**A table of lattice parameter a and density for crystals of the CdI2 type**

The table below lists the lattice parameter a and density of 18 crystals of the CdI2 type, all calculated with rev-vdW-DF2 in VASP 6.6.1.

| crystal | a (Å) | density (g/cm³) |
|---|---|---|
| SiS2 | 3.2905 | 2.8 |
| FeCl2 | 3.4720 | 3.5 |
| SiO2 | 2.6980 | 3.5 |
| MgBr2 | 3.8382 | 3.8 |
| GeS2 | 3.4324 | 3.8 |
| SnS2 | 3.6872 | 4.4 |
| MoS2 | 3.1888 | 5.0 |
| TiSe2 | 3.5201 | 5.3 |
| Se2C | 3.0970 | 5.6 |
| SiTe2 | 3.7871 | 5.7 |
| PbBr2 | 4.4140 | 5.8 |
| CrSe2 | 3.4864 | 5.9 |
| SbTe2 | 4.2448 | 6.6 |
| MoSe2 | 3.2858 | 6.9 |
| PdSe2 | 3.7792 | 7.4 |
| WS2 | 3.1980 | 7.7 |
| IrTe2 | 3.9623 | 10.1 |
| PtRu2 | 2.7115 | 15.5 |

Of the crystals in the table, PbBr2 has the largest lattice parameter a, at 4.4140 Å, and SiO2 has the smallest, at 2.6980 Å. Sorting the table by density does not put the lattice parameter a into any recognisable order. If we pick out the 3 crystals that contain tellurium, their average lattice parameter a is 3.9981 Å. For the others, it is 3.4066 Å.